# Calculated density of states near the Fermi level and distance to the site's neighbours of point defects in crystals that contain nitrogen

I ran PBE calculations in VASP 6.6.1 for 10 point defects in crystals that contain nitrogen, and the table below gives the density of states near the Fermi level and distance to the site's neighbours that came out of them.

| crystal | crystal structure | defect | DOS within 0.4 eV of the Fermi level (states/eV per atom) | mean distance to neighbours (Å) |
|---|---|---|---|---|
| Mg2Mn2N | Cmmm | Cd-doped, cell of 30 atoms | 0.617 | 2.99 |
| Ti5C2N3 | C2/m | Pb-doped, cell of 30 atoms | 0.372 | 2.30 |
| TaMoN2 | P-3m1 | 12.5% C | 0.355 | 2.20 |
| NbMoN2 | P6_3/mmc | Bi-doped, cell of 32 atoms | 0.324 | 2.50 |
| Zr2HfN3 | I4/mmm | Pb-doped, cell of 30 atoms | 0.317 | 2.49 |
| Hf3TiN4 | R-3m | 25% C | 0.311 | 2.27 |
| ZrHf3N4 | I4/mmm | 12.5% C | 0.282 | 2.26 |
| Hf2CN | P4/mmm | 25% S | 0.251 | 2.46 |
| Zr2CN | P4/mmm | B-doped, cell of 32 atoms | 0.223 | 2.35 |
| ZrHf2C2N | P3m1 | 12.5% Sn, +2.4% biaxial strain in the (0001) plane | 0.195 | 2.39 |

Sorting the table by distance to the site's neighbours does not bring the density of states near the Fermi level into any recognisable order. The mean density of states near the Fermi level is 0.254 states/eV per atom for the 4 crystals that contain zirconium and 0.372 states/eV per atom for all the others.